Calculated values for crystals that contain aluminium: effective electron mass and maximum zone-centre phonon frequency without LO shift

For 11 crystals that contain aluminium, the effective electron mass and maximum zone-centre phonon frequency without LO shift were computed with GPAW using PBE. The values are collected in the table below.

| crystal | electron mass (mₑ) | max. phonon at Γ, no LO shift (cm⁻¹) |
|---|---|---|
| AlBPN (P3m1) | 0.28 | 830.18 |
| AlAsO3 (R3m) | 0.74 | 741.14 |
| Al2O3 (R-3c) | 0.37 | 719.67 |
| ScAlO3 (R-3) | 2.67 | 678.02 |
| Al5AuS8 (F-43m) | 0.21 | 460.45 |
| AlIn2As2P (Cm) | 0.04 | 397.18 |
| Ga3AlAs4 (Amm2) | 0.03 | 350.33 |
| GaAlAs2 (R3m) | 0.05 | 348.84 |
| AlGa4As5 (Cm) | 0.03 | 348.29 |
| Al3Sb2As (I-4m2) | 0.11 | 342.31 |
| Al4BiSb3 (P-4m2) | 0.05 | 320.70 |

The table shows a general tendency for the maximum zone-centre phonon frequency without LO shift to rise with the effective electron mass, even if individual crystals depart from it. Counter to this trend, the effective electron mass of ScAlO3 (2.67 mₑ) is larger than that of AlBPN (0.28 mₑ), and yet the maximum zone-centre phonon frequency without LO shift of ScAlO3 (678.02 cm⁻¹) is lower than that of AlBPN (830.18 cm⁻¹).

A further exception is provided by Al3Sb2As and AlIn2As2P. Although Al3Sb2As has the larger effective electron mass (0.11 mₑ against 0.04 mₑ), its maximum zone-centre phonon frequency without LO shift is lower than that of AlIn2As2P (342.31 cm⁻¹ against 397.18 cm⁻¹). The highest maximum zone-centre phonon frequency without LO shift in the table, 830.18 cm⁻¹, belongs to AlBPN, whereas Al4BiSb3 has the lowest, 320.70 cm⁻¹.